# Crystals that contain phosphorus and their bulk modulus and maximum zone-centre phonon frequency without LO shift

Here you find calculated bulk modulus and maximum zone-centre phonon frequency without LO shift for 7 crystals that contain phosphorus. The method is PBE+D3(BJ), and the program is CP2K 2026.2.

```
crystal,structure,bulk modulus (GPa),"max. phonon at Γ, no LO shift (cm⁻¹)"
B2PN,P-4m2,225.8,926
Ga4SbPN2,I-42m,94.2,451
Al3As2P,P3m1,77.1,435
Al4As3P,P-43m,75.9,405
Ga4As3P,P-43m,70.7,349
In3SbP2,Imm2,55.0,317
In2AsP,P-4m2,52.7,295
```

The maximum zone-centre phonon frequency without LO shift is highest for B2PN (926 cm⁻¹) and lowest for In2AsP (295 cm⁻¹). Sorting by maximum zone-centre phonon frequency without LO shift gives the same sequence as sorting by bulk modulus. Not a single crystal is out of place.